**Point defects in crystals that contain selenium, computed outward shift of the neighbours and maximum shift of a host atom**

The table below lists the outward shift of the neighbours and maximum shift of a host atom of 11 point defects in crystals that contain selenium, calculated with Stillinger-Weber in LAMMPS 22 Jul 2025.

| crystal | crystal structure | defect | mean outward shift of neighbours (Å) | max. shift of a host atom (Å) |
|---|---|---|---|---|
| Cd2HgSeS2 | P3m1 | Hg-on-Se antisite, +1.6% biaxial strain in the (0001) plane, cell of 24 atoms | 0.196 | 0.199 |
| ZnCd4Te4Se | I-4m2 | Te-on-Cd antisite (next to 2 Se and 2 Te), cell of 30 atoms | 0.164 | 0.199 |
| Zn3Cd4SeS6 | R3m | Se-on-S antisite (site 1 of 6), cell of 42 atoms | 0.057 | 0.064 |
| Cd2HgTe2Se | P3m1 | Hg-on-Se antisite, cell of 24 atoms | 0.044 | 0.060 |
| Cd6SeS5 | P3m1 | Cd vacancy (site 4 of 6), cell of 35 atoms | 0.014 | 0.017 |
| Cd4HgTe3Se2 | Imm2 | Hg-on-Cd antisite (site 2 of 4), cell of 30 atoms | 0.002 | 0.017 |
| ZnCd3SeS3 | P3m1 | S vacancy (site 3 of 3), cell of 31 atoms | −0.004 | 0.015 |
| Cd6Se5S | R3 | S-on-Se antisite (site 2 of 3), cell of 24 atoms | −0.059 | 0.061 |
| Zn2Cd2SeS3 | R3m | S-on-Se antisite, cell of 32 atoms | −0.068 | 0.077 |
| Cd3Hg3Se5S | P3m1 | S-on-Se antisite (site 1 of 5), cell of 36 atoms | −0.070 | 0.072 |
| Zn4TeSeS2 | Pm | Zn-on-Te antisite, cell of 32 atoms | −0.071 | 0.107 |

Within this set, the maximum shift of a host atom shows no evident dependence on the outward shift of the neighbours. Of the crystals in the table, the Hg-on-Se antisite in Cd2HgSeS2 has the largest outward shift of the neighbours (0.196 Å) and the Zn-on-Te antisite in Zn4TeSeS2 the smallest (−0.071 Å).